Band gaps for a set of crystals of space group Cm

For 7 crystals of space group Cm, the band gaps below were calculated with PBE in PySCF 2.15.1. Structures: relaxed with PBEsol before the calculations reported here. Unlike the other columns, the mean atomic mass comes from the formula, not from the calculations.

| crystal | band gap (eV) | mean atomic mass (u) |
|---|---|---|
| GaAl3N4 | 3.58 | 26 |
| NbAsP | 0.00 | 66 |
| Sn2SeS | 0.57 | 87 |
| AlInB2Sb4 | 0.00 | 81 |
| HfGeSn2N4 | 1.20 | 68 |
| Al3InAs4 | 1.27 | 62 |
| Ge2Sb2Te5 | 0.00 | 114 |

Averaged over the 3 crystals that contain aluminium, the band gap is 1.62 eV, against 0.44 eV for the others. As a tendency, the band gap is smaller where the mean atomic mass is higher. An exception: Sn2SeS has a higher mean atomic mass than NbAsP (87 u against 66 u), and still its band gap of 0.57 eV is larger than that of NbAsP, 0.00 eV.